**Computed elastic constant C13, maximum zone-centre phonon frequency without LO shift, elastic constant C44 and formation energy for a set of crystals of space group P-62m**

For 9 crystals of space group P-62m, the table reports elastic constant C13, maximum zone-centre phonon frequency without LO shift, elastic constant C44 and formation energy as obtained from calculations with PET-OMat-S. These calculations were carried out in UPET.

\begin{tabular}{lrrrr}
\hline
crystal & C13 (GPa) & max. phonon at Γ, no LO shift (cm⁻¹) & C44 (GPa) & formation energy (eV/atom) \\
\hline
FeAgP & 84.17 & 305.8 & 15.18 & 0.338 \\
Li6CoSb2 & 11.79 & 377.8 & 6.37 & -0.178 \\
Hf6Ga2Mo & 107.22 & 195.9 & 66.43 & -0.225 \\
ThNiPb & 74.53 & 155.1 & 35.52 & -0.369 \\
TiMoGe & 122.72 & 300.9 & 73.79 & -0.424 \\
Ta6Si2B & 135.31 & 617.4 & 136.30 & -0.501 \\
TiTaSi & 129.99 & 472.6 & 112.40 & -0.631 \\
SrLiP & 26.27 & 330.0 & 37.80 & -0.967 \\
Sc3Te3N & 20.29 & 623.6 & 6.28 & -1.219 \\
\hline
\end{tabular}

At 136.30 GPa, the elastic constant C44 of Ta6Si2B is the highest in the set. At 6.28 GPa, that of Sc3Te3N is the lowest. Crystals with a higher elastic constant C13 tend to have a higher elastic constant C44. The trend does not hold for FeAgP relative to SrLiP. The elastic constant C13 is higher for FeAgP (84.17 GPa) than for SrLiP (26.27 GPa). The elastic constant C44 of FeAgP (15.18 GPa) is nonetheless lower than that of SrLiP (37.80 GPa).